The table lists the densities of states near the Fermi level of 17 crystals of three elements, calculated with LDA in ABINIT 10.8.3. The crystal structures had been relaxed with PBE+D3(BJ) before these calculations. The mean atomic mass was not calculated with the method above. It follows from the chemical formula.

| crystal | mean atomic mass (u) | DOS within 0.2 eV of the Fermi level (states/eV per atom) |
|---|---|---|
| ZnSiN2 (P-6m2) | 30.4 | 0.27 |
| ZnGeN2 (P-6m2) | 41.5 | 0.36 |
| VMoS4 (P-6m2) | 45.9 | 0.51 |
| Ga2PN (P-6m2) | 46.1 | 0.06 |
| CuSnO2 (P4mm) | 53.6 | 0.45 |
| NbWS4 (Cm) | 67.5 | 0.46 |
| NbWS4 (P-6m2) | 67.5 | 0.42 |
| TaMoS4 (Pm) | 67.5 | 0.45 |
| ReMoS4 (Cm) | 68.4 | 0.44 |
| LiTa2S4 (P-3m1) | 71.0 | 0.39 |
| SnSeS (P6_3mc) | 76.6 | 0.40 |
| TaWS4 (P-6m2) | 82.2 | 0.39 |
| NbPI (P-6m2) | 83.6 | 0.98 |
| Al2BiSb (P4mm) | 96.2 | 0.20 |
| TaTeS (R3m) | 113.5 | 0.98 |
| In2BiSb (P4mm) | 140.1 | 0.29 |
| Tl2BiSb (P4/mmm) | 184.9 | 0.47 |

For the 3 crystals that contain nitrogen, the mean density of states near the Fermi level comes to 0.23 states/eV per atom. The remaining crystals have a mean of 0.49 states/eV per atom. In this table, the density of states near the Fermi level and the mean atomic mass show no clear relation.